The table below lists the outward shift of the neighbours and maximum shift of a host atom of 9 titanium vacancies in crystals that contain silicon, all calculated with PBEsol in VASP.

| crystal | crystal structure | defect | mean outward shift of neighbours (Å) | max. shift of a host atom (Å) |
|---|---|---|---|---|
| Mg2TiSiO6 | R3 | Ti vacancy, cell of 39 atoms | 0.179 | 0.3 |
| Ti2Si3C5 | R3m | Ti vacancy (site 1 of 2), cell of 39 atoms | 0.080 | 0.2 |
| TiWSi4 | F222 | Ti vacancy, cell of 35 atoms | -0.047 | 0.2 |
| ZrTi3Si3Ge | Pm | Ti vacancy (site 1 of 3), cell of 31 atoms | -0.067 | 0.1 |
| ZrTi3Si8 | Cm | Ti vacancy (site 1 of 2), cell of 23 atoms | -0.067 | 0.1 |
| HfTi2NbSi8 | Pm | Ti vacancy (site 1 of 2), cell of 23 atoms | -0.084 | 0.1 |
| HfTiSi4 | Amm2 | Ti vacancy, cell of 29 atoms | -0.092 | 0.2 |
| TiSi2O6 | C222 | Ti vacancy, cell of 35 atoms | -0.110 | 0.1 |
| TiIrSi2 | P2_1/m | Ti vacancy, cell of 31 atoms | -0.131 | 0.3 |

The table shows no clear relationship between the maximum shift of a host atom and the outward shift of the neighbours. In this set, the Ti vacancy in TiIrSi2 has the smallest outward shift of the neighbours, at -0.131 Å, and the Ti vacancy in Mg2TiSiO6 the largest outward shift of the neighbours, at 0.179 Å.